Results for crystals of space group Pmc2_1: net spin moment per atom and band gap on the k-point mesh

The table lists the net spin moment per atom and band gap on the k-point mesh of 10 crystals of space group Pmc2_1, as calculated with r2SCAN in VASP 6.6.1. Before these calculations, the structures were relaxed with PBE+U. Gaps under 0.1 eV are given as zero. The mean atomic mass is not a calculated result. It follows directly from the chemical formula.

```
crystal     net moment per atom (μB)  gap on the k-point mesh (eV)  mean atomic mass (u)
LuYV2O6                        0.000                           0.7                  46.2
NaVSnO4                        0.000                           1.0                  36.7
KVF5                           0.000                           1.0                  26.4
Li2VTl3F9                      0.067                           0.8                  56.6
Na5VF9                         0.067                           0.9                  22.5
Mg3NiSi2O8                     0.144                           3.1                  22.6
NiSnP2O8                       0.167                           2.2                  30.6
Mg3FeSi2O8                     0.286                           1.2                  22.4
MnInTl4F9                      0.333                           1.7                  77.2
CsMnF5                         0.429                           2.5                  40.4
```

Where the net spin moment per atom is larger, the band gap on the k-point mesh is usually larger too. An exception is seen for MnInTl4F9 and Mg3NiSi2O8: MnInTl4F9 has the larger net spin moment per atom of the two (0.333 μB against 0.144 μB), yet its band gap on the k-point mesh is smaller (1.7 eV against 3.1 eV). The 5 crystals that contain vanadium have a mean net spin moment per atom of 0.027 μB, against 0.272 μB for the remaining crystals.

Calculations of this kind leave open whether all of these crystals can be made, and some of them exist only on paper.